Change in volume per atom and distance to the site's neighbours of point defects in crystals that contain zinc: Calculated Values

Calculated with CHGNet 0.3.0 in the chgnet package, the change in volume per atom and distance to the site's neighbours of 15 point defects in crystals that contain zinc are collected in the table below.

| crystal | crystal structure | defect | change in volume (%) | mean distance to neighbours (Å) |
|---|---|---|---|---|
| MgZnMo2O8 | P2 | Ta-doped, cell of 24 atoms | 0.32 | 1.9313 |
| MgZn3O4 | Cm | Mn-doped, −2.4% biaxial strain in the (11-20) plane, cell of 32 atoms | 0.63 | 2.0500 |
| ZnSiN2 | R3m | In-doped, −1% biaxial strain in the (0001) plane, cell of 28 atoms | 1.72 | 2.1247 |
| Mg3Zn2O5 | R-3m | F-doped, cell of 40 atoms | 1.53 | 2.2570 |
| ZnAl2S4 | I-4 | 10% Ge | 0.01 | 2.2973 |
| Mg7ZnO8 | Cmmm | 7.14% Au | 3.19 | 2.3407 |
| ZnCO3 | R-3c | Sb-doped, cell of 30 atoms | 4.94 | 2.3463 |
| MgZnO2 | P3m1 | Cl-doped, cell of 32 atoms | 4.01 | 2.3597 |
| Cu2ZnSnSe4 | I-4 | V-doped, cell of 32 atoms | -1.94 | 2.4059 |
| ZnS | zinc blende | Se-doped, cell of 32 atoms | 0.94 | 2.4567 |
| Zn3CdSeS3 | Pm | Bi-doped, +1% biaxial strain in the (001) plane, cell of 32 atoms | 1.56 | 2.6809 |
| ZnAg2SnS4 | Pmn2_1 | Sb-doped, cell of 32 atoms | 1.75 | 2.7124 |
| MgZn5S6 | P3m1 | I-doped, cell of 36 atoms | 2.10 | 2.8021 |
| Mg2ZnCdS4 | R-3m | 6.25% Cl | 0.70 | 2.8306 |
| ZnAgPt2 | P4/mmm | Cd-doped, cell of 32 atoms | 0.51 | 2.8341 |

Across the table, the change in volume per atom says little about the distance to the site's neighbours. A mean distance to the site's neighbours of 2.2142 Å holds for the 6 crystals that contain oxygen. The remaining ones average 2.5716 Å.